On the volume per atom and density of crystals of space group Pmm2

For 10 crystals of space group Pmm2 we list here the volume per atom and density, which were obtained from calculations with PBEsol, carried out in VASP. Of the quantities in the table, only the mean atomic mass is not a calculated result, being given by the formula of each crystal.

| crystal | volume per atom (Å³) | density (g/cm³) | mean atomic mass (u) |
|---|---|---|---|
| MnFe2Ni6Pt3 | 12.0 | 12.699 | 92.00 |
| InCu5 | 13.2 | 9.082 | 72.09 |
| Ru5Re3 | 13.8 | 16.021 | 133.00 |
| HfSnPb2O6 | 13.9 | 9.674 | 80.76 |
| Ga2Hg3Pt3 | 18.1 | 15.189 | 165.81 |
| PdPtTeS | 22.1 | 8.678 | 115.29 |
| Al2InBSb2AsP | 23.7 | 4.641 | 66.13 |
| BaSrAl2Pt2 | 25.5 | 7.259 | 111.51 |
| GaIn3As3P | 26.0 | 5.346 | 83.74 |
| Hg4Te2SeS | 30.8 | 7.873 | 146.07 |

Comparing the density with the volume per atom, one finds that a higher density goes with a smaller volume per atom in most of the table. Compare Ga2Hg3Pt3 and InCu5. Although the density of Ga2Hg3Pt3 is higher (15.189 g/cm³ against 9.082 g/cm³), its volume per atom (18.1 Å³) is larger than the 13.2 Å³ of InCu5. The greater density of Ga2Hg3Pt3 may seem surprising, given that its atoms occupy more room than those of InCu5. The explanation lies wholly in the mean atomic mass, which is 165.81 u for Ga2Hg3Pt3 and only 72.09 u for InCu5, and density is simply this mass divided by the volume per atom. The volumes per atom range from 12.0 Å³ for MnFe2Ni6Pt3 up to 30.8 Å³ for Hg4Te2SeS.